For this exercise we took 11 crystals of space group Cmmm and calculated their volume per atom and density with PET-MAD-S 1.6+D3(BJ), using UPET. The results are in the table. The mean atomic mass in the table was not a result of the calculations. It followed directly from the chemical formula.

```
crystal    volume per atom (Å³)  mean atomic mass (u)  density (g/cm³)
TiCl2F2                  22.617                  31.4            2.302
TiBr2Cl2                 35.046                  55.7            2.640
Ca3MgF8                  12.446                  24.7            3.297
RbKAl2F8                 13.171                  27.5            3.472
TiSnF8                   12.513                  31.9            4.228
Sr4MgZnN4                19.302                  49.6            4.269
Sc3GaN4                  10.758                  32.6            5.028
AuBiCl4                  28.835                  91.3            5.257
AuSbF4                   17.956                  65.8            6.084
InAuF4                   16.602                  64.6            6.464
GaAuF4                   14.376                  57.1            6.597
```

- The mean atomic mass and the density tended to move together. Crystals whose mean atomic mass was higher mostly had a density that was higher.
- The trend breaks for TiBr2Cl2 and TiSnF8. Although the mean atomic mass of TiBr2Cl2 is higher (55.7 u, compared with 31.9 u for TiSnF8), the density of TiBr2Cl2 is lower (2.640 g/cm³, compared with 4.228 g/cm³).
- Each atom in TiBr2Cl2 took up 35.046 Å³, while each atom in TiSnF8 took up 12.513 Å³. This difference in volume was why TiBr2Cl2 was the less dense crystal, even with its heavier atoms, because density is the mean atomic mass over the volume per atom.
- AuBiCl4 was also an exception: its mean atomic mass was higher than that of GaAuF4 (91.3 u against 57.1 u), yet its density was lower (5.257 g/cm³ against 6.597 g/cm³).
- AuBiCl4 turned out less dense than GaAuF4 even though its atoms were heavier. This was because the volume per atom of AuBiCl4 was 28.835 Å³, compared with 14.376 Å³ for GaAuF4. Since density equals mean atomic mass over volume per atom, the larger volume outweighed the higher mass.
- The mean density was 6.101 g/cm³ for the 4 crystals that contain gold and 3.605 g/cm³ for all the others.
- The mean atomic mass alone did not fix the density. For example, TiCl2F2 (31.4 u) and TiSnF8 (31.9 u) were very close in mean atomic mass, but their density values, 2.302 g/cm³ and 4.228 g/cm³, were clearly apart.
- The highest density in the table belonged to GaAuF4, with 6.597 g/cm³, and the lowest to TiCl2F2, with 2.302 g/cm³.